Each of the 12 point defects in crystals that contain mercury below was calculated with r2SCAN in VASP 6.6.1, and the table gives the resulting distance to the site's neighbours and change in volume per atom.

| crystal | crystal structure | defect | mean distance to neighbours (Å) | change in volume (%) |
|---|---|---|---|---|
| CdHgTeSe | Pmm2 | 12.5% Sb | 2.732 | -0.239 |
| Cd5HgTe3S3 | P3m1 | P-doped, cell of 36 atoms | 2.490 | -2.105 |
| Cd3Hg3Se4S2 | P3m1 | 25% Sb | 2.821 | 2.293 |
| Cu2HgSnTe4 | I-42m | 25% Pb | 3.099 | 9.754 |
| MgHg2Te2S | P3m1 | V-doped, cell of 24 atoms | 2.300 | -0.189 |
| MgHgTeSe | P3m1 | 25% Al | 2.606 | 0.672 |
| Cd2HgTe2Se | P3m1 | Ag-doped, cell of 24 atoms | 2.716 | -1.168 |
| KHgAs | P6_3/mmc | Ga-doped, cell of 24 atoms | 2.489 | -0.478 |
| ZnCd2Hg2Te5 | R3m | 20% Sb | 2.710 | -0.874 |
| Cd3Hg2Te3Se2 | R3m | In-doped, cell of 30 atoms | 2.816 | 0.875 |
| HgPd | P4/mmm | 10% Au | 2.958 | 1.205 |
| Hg3Te2Se | I-4m2 | I-doped, cell of 30 atoms | 3.197 | 2.832 |

Sorting by distance to the site's neighbours roughly sorts by change in volume per atom as well, in the same direction. Ag-doped Cd2HgTe2Se and V-doped MgHg2Te2S go the other way. Although the distance to the site's neighbours of Ag-doped Cd2HgTe2Se is larger (2.716 Å versus 2.300 Å), its change in volume per atom of -1.168 % is smaller than the -0.189 % found for V-doped MgHg2Te2S. Of the crystals in the table, Cu2HgSnTe4 with 25% Pb has the largest change in volume per atom, 9.754 %, and P-doped Cd5HgTe3S3 the smallest, -2.105 %.